Crystals that contain chlorine and their calculated band gap, elastic constant C11 and elastic constant C13

The following table gives the calculated band gap, elastic constant C11 and elastic constant C13 for each of 11 crystals that contain chlorine. All values were obtained with PBEsol in the unnamed code. It should be borne in mind that calculations of this kind do not show whether all of these crystals can be made. Some of them exist only on paper.

| crystal | band gap (eV) | C11 (GPa) | C13 (GPa) |
|---|---|---|---|
| MgZr2N3Cl (P4/mmm) | 0.0 | 373.63 | 55 |
| MgZr2As3Cl (P4/mmm) | 0.0 | 142.61 | 28 |
| Sr5Br8Cl2 (P4/n) | 4.5 | 56.23 | 19 |
| Cd2SbCl (R3m) | 0.0 | 47.00 | 17 |
| LiNbCl3 (P6_3/mmc) | 0.0 | 44.12 | 13 |
| Na5BrCl4 (I4/mmm) | 4.6 | 42.84 | 11 |
| KLiMnCl6 (P312) | 1.7 | 29.72 | 10 |
| KNaMnCl6 (P312) | 1.7 | 23.12 | 9 |
| Rb3W2Cl9 (P6_3/mmc) | 1.2 | 23.91 | 8 |
| Rb3Mo2Cl9 (P6_3/mmc) | 0.6 | 24.77 | 6 |
| Rb3Cr2Cl9 (P6_3/mmc) | 1.5 | 25.39 | 5 |

The elastic constant C13 ranges from 5 GPa for Rb3Cr2Cl9 to 55 GPa for MgZr2N3Cl. On the whole, crystals with a higher elastic constant C11 also have a higher elastic constant C13. The tendency does not hold in every case. Compare Rb3Cr2Cl9 and KNaMnCl6: the former has the higher elastic constant C11 (25.39 GPa against 23.12 GPa), but its elastic constant C13 is lower (5 GPa against 9 GPa). The series Rb3Cr2Cl9 5 GPa, Rb3Mo2Cl9 6 GPa, Rb3W2Cl9 8 GPa differs only in one element, taken from successive rows of the same group. Along it, the elastic constant C13 increases throughout. If we separate the 3 crystals that contain rubidium from the rest, we find a mean elastic constant C13 of 6 GPa for them and of 20 GPa for the others.